The following data cover 10 point defects in crystals that contain phosphorus. For each crystal they give the distance to the site's neighbours, substitution energy and change in volume per atom, calculated with PET-OMat-S+D3(BJ) in UPET.

| crystal | crystal structure | defect | mean distance to neighbours (Å) | substitution energy (eV) | change in volume (%) |
|---|---|---|---|---|---|
| AlGa3P4 | P-43m | Fe-doped, cell of 32 atoms | 2.277 | 1.945 | −0.73 |
| SiPBr | Ima2 | S-doped, cell of 30 atoms | 2.161 | −0.043 | −1.61 |
| GaInAsP | P3m1 | Ge-doped, cell of 36 atoms | 2.401 | 0.594 | −1.09 |
| In6SbAs2P3 | P3m1 | Sn-doped, cell of 36 atoms | 2.755 | 1.212 | 1.29 |
| GaIn4AsP4 | R3m | Ge-doped, cell of 30 atoms | 2.582 | 1.321 | 0.88 |
| Ga3Sb2P | P3m1 | S-doped, cell of 36 atoms | 2.565 | −0.242 | 0.84 |
| TaP | I4_1md | Mo-doped, cell of 36 atoms | 2.490 | 0.721 | −0.53 |
| AlGa4P5 | R3m | As-doped, cell of 30 atoms | 2.427 | 0.354 | 0.81 |
| In3SbP2 | P3m1 | Te-doped, cell of 24 atoms | 2.866 | −0.492 | 0.54 |
| NaSrIn3P4 | P-43m | Mg-doped, cell of 36 atoms | 2.479 | −1.120 | −0.21 |

Knowing the substitution energy of a crystal in this table says little about its distance to the site's neighbours. Crystals that contain arsenic number 3 in this table. Their mean substitution energy is 1.042 eV, compared with 0.160 eV for the others. Of the crystals listed, Fe-doped AlGa3P4 has the highest substitution energy, at 1.945 eV. The lowest substitution energy belongs to Mg-doped NaSrIn3P4, at −1.120 eV.

The defect energies assume exchange of atoms with the pure elements. The defects themselves are neutral.